The minimum direct gaps below were calculated for 10 crystals of four elements with HSE06+D3(BJ), using the unnamed plane-wave code. The structures used here were relaxed with r2SCAN in advance. The mean atomic mass is not a calculated result. It follows from the formula.

```
crystal,structure,mean atomic mass (u),minimum direct gap (eV)
KScTi2O6,Amm2,27.6,4.655
Cs2YAgF6,Fm-3m,57.7,5.575
Mg4HfTiO8,C2/m,32.3,4.701
MgZn2CdS4,P3m1,49.5,2.798
Al4GaAsP4,R3m,37.6,2.729
KScHf2O6,Amm2,53.7,5.557
KScZr2O6,Amm2,36.2,5.572
Ba2ZrTiO6,P4/mmm,51.0,3.843
Mg4HfSnO8,C2/m,37.3,4.867
Ba2HfTiO6,P4/mmm,59.7,3.413
```

Minimum direct gap ranges from 2.729 eV for Al4GaAsP4 to 5.575 eV for Cs2YAgF6. Here mean atomic mass says little about minimum direct gap. Mean minimum direct gap: 5.261 eV for the 3 crystals that contain potassium, 3.989 eV for the rest. Replacing one element by its heavier group neighbours gives no steady trend in minimum direct gap: KScTi2O6 4.655 eV, KScZr2O6 5.572 eV, KScHf2O6 5.557 eV.